The density, minimum direct gap and lattice parameter a shown below were computed for 10 crystals of space group P2_13 that contain oxygen using PBEsol in GPAW.

| crystal | density (g/cm³) | minimum direct gap (eV) | a (Å) |
|---|---|---|---|
| K3BiO3 | 4.276 | 3.351 | 8.35 |
| SnO2 | 3.893 | 2.208 | 8.01 |
| HfSO | 8.330 | 3.464 | 5.65 |
| WPbO4 | 7.632 | 4.419 | 7.34 |
| SiO2 | 2.179 | 5.662 | 7.16 |
| SnSO | 5.924 | 0.378 | 5.72 |
| GeO2 | 3.584 | 3.346 | 7.29 |
| CO2 | 2.144 | 4.177 | 6.48 |
| ZrSO | 5.080 | 3.024 | 5.67 |
| WSnO4 | 6.295 | 3.593 | 7.29 |

The lattice parameter a does not follow the density in any recognizable way across these crystals. In the sequence CO2 6.48 Å, SiO2 7.16 Å, GeO2 7.29 Å, SnO2 8.01 Å, where only one element changes down a group, each step brings an increase in lattice parameter a. The largest lattice parameter a in the table belongs to K3BiO3 (8.35 Å), and the smallest to HfSO (5.65 Å).